The table lists the electron affinity, ionisation energy and band gap of 6 films that contain indium. All values were calculated with rVV10 in VASP. Before these calculations, all structures had been relaxed with PBE.

```json
[
  {"crystal": "YScInN3(010)", "crystal structure": "Imm2", "film": "9.5 Å", "electron affinity (eV)": 2.9, "ionisation energy (eV)": 4.13, "band gap (eV)": 1.3},
  {"crystal": "AlInP2(11-20)", "crystal structure": "R3m", "film": "16.2 Å", "electron affinity (eV)": 4.2, "ionisation energy (eV)": 5.48, "band gap (eV)": 1.3},
  {"crystal": "In5As3P2(11-20)", "crystal structure": "R3m", "film": "8.6 Å", "electron affinity (eV)": 4.3, "ionisation energy (eV)": 5.11, "band gap (eV)": 0.8},
  {"crystal": "YSc2In2N5(110)", "crystal structure": "C2/m", "film": "9.4 Å", "electron affinity (eV)": 3.6, "ionisation energy (eV)": 4.22, "band gap (eV)": 0.6},
  {"crystal": "In2SeS2(100)", "crystal structure": "C2", "film": "14.8 Å", "electron affinity (eV)": 5.6, "ionisation energy (eV)": 6.02, "band gap (eV)": 0.4},
  {"crystal": "Al2GaInN4(100)", "crystal structure": "I-4", "film": "11.5 Å", "electron affinity (eV)": 4.6, "ionisation energy (eV)": 4.96, "band gap (eV)": 0.3}
]
```

In2SeS2(100) has the highest ionisation energy, 6.02 eV. YScInN3(010) has the lowest ionisation energy, 4.13 eV. Crystals with a higher ionisation energy tend to have a larger electron affinity. AlInP2(11-20) and Al2GaInN4(100) go against this trend. The ionisation energy of AlInP2(11-20) is higher (5.48 eV against 4.96 eV). Yet its electron affinity is smaller: 4.2 eV against 4.6 eV.